Here are distance to the site's neighbours, maximum gap near the Fermi level and change in volume per atom for 9 scandium-doped crystals. Every value was calculated with r2SCAN, using the unnamed plane-wave code.

| crystal | crystal structure | defect | mean distance to neighbours (Å) | max. gap near the Fermi level (eV) | change in volume (%) |
|---|---|---|---|---|---|
| AlN | zinc blende | Sc-doped, cell of 54 atoms | 2.04 | 3.89 | 1.3 |
| LiTaO3 | R3c | Sc-doped, cell of 70 atoms | 2.08 | 3.65 | 0.8 |
| Cs2SnCl6 | Fm-3m | Sc-doped, cell of 36 atoms | 2.48 | 3.24 | -0.5 |
| Y2O3 | P-3m1 | Sc-doped, cell of 45 atoms | 2.35 | 4.63 | -0.7 |
| Zn3Al2Se6 | R3 | Sc-doped, cell of 44 atoms | 2.65 | 2.33 | 0.7 |
| Y2Si2O7 | C2/m | Sc-doped, cell of 33 atoms | 2.13 | 5.46 | -2.3 |
| Ti2GaPt2Sb | I-42d | Sc-doped, cell of 24 atoms | 2.92 | 0.88 | 1.2 |
| PbTe | rock salt | Sc-doped, cell of 32 atoms | 3.03 | 1.23 | -1.3 |
| TiO2 | I4_1/amd | Sc-doped, cell of 30 atoms | 2.07 | 2.65 | 1.8 |

- Sc-doped Y2Si2O7 has the largest maximum gap near the Fermi level here (5.46 eV), and Sc-doped Ti2GaPt2Sb the smallest (0.88 eV).
- Crystals with a larger distance to the site's neighbours mostly have a smaller maximum gap near the Fermi level, though not in every case.
- Sc-doped Y2O3 goes against this: its distance to the site's neighbours is larger than that of Sc-doped TiO2 (2.35 Å against 2.07 Å), yet its maximum gap near the Fermi level is larger, 4.63 eV against 2.65 eV.